# Crystals that contain tellurium: minimum direct gaps

For 7 crystals that contain tellurium, the minimum direct gaps were calculated with B3PW91, using PySCF 2.15.1. The results are given in the following table. The atomic positions and cell shapes were taken from an earlier relaxation with PBE+D3(BJ). The mean atomic mass required no calculation of the crystal and was obtained from the formula alone.

```json
[
  {"crystal": "Bi2Te2Se (R3m)", "minimum direct gap (eV)": 1.1, "mean atomic mass (u)": 150.43},
  {"crystal": "BiSbTe3 (R3m)", "minimum direct gap (eV)": 0.6, "mean atomic mass (u)": 142.71},
  {"crystal": "LaInTe3 (P3m1)", "minimum direct gap (eV)": 1.5, "mean atomic mass (u)": 127.31},
  {"crystal": "LaGaTe3 (P3m1)", "minimum direct gap (eV)": 1.0, "mean atomic mass (u)": 118.29},
  {"crystal": "LaScTe3 (P3m1)", "minimum direct gap (eV)": 2.2, "mean atomic mass (u)": 113.33},
  {"crystal": "LaAlTe3 (P3m1)", "minimum direct gap (eV)": 1.4, "mean atomic mass (u)": 109.74},
  {"crystal": "MoTeSe (P6_3mc)", "minimum direct gap (eV)": 2.3, "mean atomic mass (u)": 100.84}
]
```

In most cases, a larger minimum direct gap was accompanied by a lower mean atomic mass. A comparison of Bi2Te2Se and BiSbTe3 gave a contrary result: Bi2Te2Se had a larger minimum direct gap (1.1 eV, against 0.6 eV for BiSbTe3), but its mean atomic mass was higher (150.43 u, against 142.71 u). The series LaAlTe3 1.4 eV, LaGaTe3 1.0 eV, LaInTe3 1.5 eV gave a minimum direct gap that did not vary monotonically down the group. The minimum direct gap ranged from 0.6 eV for BiSbTe3 to 2.3 eV for MoTeSe.